### Calculated distance to the site's neighbours, change in volume per atom and density of states near the Fermi level for point defects in crystals that contain nitrogen

Here are the distance to the site's neighbours, change in volume per atom and density of states near the Fermi level for 9 point defects in crystals that contain nitrogen. All values were calculated with LAK, using VASP.

\begin{tabular}{lrrrrr}
\hline
crystal & crystal structure & defect & mean distance to neighbours (Å) & change in volume (\%) & DOS within 0.4 eV of the Fermi level (states/eV per atom) \\
\hline
WN & WC type & 25\% Sb & 2.39 & 10.9 & 0.337 \\
Ti3VC2N2 & R3m & 25\% S & 2.52 & 6.4 & 0.457 \\
Zr3Ti4N7 & Immm & 25\% Sn & 2.33 & 5.9 & 0.386 \\
HfTiN2 & P4/mmm & Se-doped, cell of 32 atoms & 2.50 & 4.7 & 0.390 \\
ZrTaNb2N4 & P3m1 & Bi-doped, −2.4\% biaxial strain in the (0001) plane, cell of 32 atoms & 2.40 & 1.5 & 0.260 \\
ZrTa2Nb3N6 & Amm2 & 16.7\% O & 2.31 & 0.9 & 0.171 \\
HfTi5N6 & P2/m & 20\% W & 2.19 & 0.8 & 0.382 \\
Zr2Hf5N7 & Immm & 7.14\% O & 2.39 & 0.2 & 0.297 \\
TaNbN & P31m & O-doped, cell of 27 atoms & 2.20 & 0.2 & 0.399 \\
\hline
\end{tabular}

Comparing the distance to the site's neighbours with the density of states near the Fermi level, there is no clear relation between them for this set of crystals. The lowest density of states near the Fermi level belongs to ZrTa2Nb3N6 with 16.7% O, at 0.171 states/eV per atom. The highest belongs to Ti3VC2N2 with 25% S, at 0.457 states/eV per atom. The 4 crystals that contain zirconium have a mean density of states near the Fermi level of 0.279 states/eV per atom, the others one of 0.393 states/eV per atom.